Table of crystals that contain zirconium with computed minimum optical phonon frequency, density and maximum zone-centre phonon frequency without LO shift

We computed minimum optical phonon frequency, density and maximum zone-centre phonon frequency without LO shift with PBE in the unnamed plane-wave code for 9 crystals that contain zirconium, and the table gives the results.

<table>
<tr><th>crystal</th><th>min. optical phonon at Γ (cm⁻¹)</th><th>density (g/cm³)</th><th>max. phonon at Γ, no LO shift (cm⁻¹)</th></tr>
<tr><td>Mg2ZrTiO6 (I4/m)</td><td>-262.80</td><td>4.0</td><td>865.50</td></tr>
<tr><td>CaZr2SnSe6 (P4/mmm)</td><td>-114.52</td><td>4.8</td><td>253.46</td></tr>
<tr><td>Mg2ZrHfO6 (P4/mmm)</td><td>-252.84</td><td>5.0</td><td>834.72</td></tr>
<tr><td>Zr2TiO6 (Immm)</td><td>-210.21</td><td>5.7</td><td>640.26</td></tr>
<tr><td>BaZrTe3 (P6_3/mmc)</td><td>-37.80</td><td>5.8</td><td>227.32</td></tr>
<tr><td>SrZr3Pb2O9 (P4/mmm)</td><td>-115.12</td><td>7.0</td><td>732.02</td></tr>
<tr><td>Zr2HfO6 (P-3m1)</td><td>87.59</td><td>7.6</td><td>595.12</td></tr>
<tr><td>Zr2Hf3N5 (R-3m)</td><td>83.20</td><td>11.0</td><td>508.76</td></tr>
<tr><td>ZrW5N6 (P-31m)</td><td>82.38</td><td>14.4</td><td>578.48</td></tr>
</table>

On the whole, the minimum optical phonon frequency follows the density: a crystal with a higher density usually has a higher minimum optical phonon frequency. The tendency does not hold for Zr2TiO6 and CaZr2SnSe6. The density is 5.7 g/cm³ for Zr2TiO6 and 4.8 g/cm³ for CaZr2SnSe6, while the minimum optical phonon frequency is -210.21 cm⁻¹ and -114.52 cm⁻¹ respectively, so the minimum optical phonon frequency of Zr2TiO6 is lower. Although Zr2TiO6 and BaZrTe3 share nearly the same density, 5.7 g/cm³ and 5.8 g/cm³, their minimum optical phonon frequencies of -210.21 cm⁻¹ and -37.80 cm⁻¹ are clearly different. As a rule, PBE overestimates volumes slightly and so underestimates densities slightly. Negative numbers in this table are not errors. They stand for imaginary frequencies, and an imaginary frequency shows that the structure is not stable in the form given.